The table below gives the elastic constant C11, elastic constant C44, mean nearest-neighbour distance and transverse speed of sound of 9 crystals of space group I-4m2. All values were obtained from r2SCAN calculations carried out in the unnamed code.

\begin{tabular}{lrrrr}
\hline
crystal & C11 (GPa) & C44 (GPa) & mean nearest-neighbour distance (Å) & transverse speed of sound (km/s) \\
\hline
ZrHfTi2N4 & 574.9 & 145.4 & 2.181 & 4.6 \\
Li2ScInO4 & 256.9 & 85.2 & 2.128 & 3.8 \\
ZrHf2TaN4 & 637.6 & 112.7 & 2.239 & 3.6 \\
Zr2Mo2CN & 332.6 & 72.3 & 2.087 & 3.1 \\
TiPtRuSi2 & 304.5 & 43.0 & 2.450 & 2.9 \\
Ga3SbAs2 & 128.2 & 52.2 & 2.503 & 2.8 \\
In3SbP2 & 105.0 & 36.2 & 2.623 & 2.4 \\
In5Sb2P3 & 100.7 & 35.6 & 2.635 & 2.3 \\
LiIn2BiS2 & 73.8 & 21.2 & 2.558 & 1.7 \\
\hline
\end{tabular}

The mean nearest-neighbour distance broadly decreases as the transverse speed of sound increases across the table. ZrHfTi2N4 and Zr2Mo2CN depart from this pattern: with 4.6 km/s against 3.1 km/s, ZrHfTi2N4 has the higher transverse speed of sound, yet its mean nearest-neighbour distance of 2.181 Å is larger than the 2.087 Å found for Zr2Mo2CN.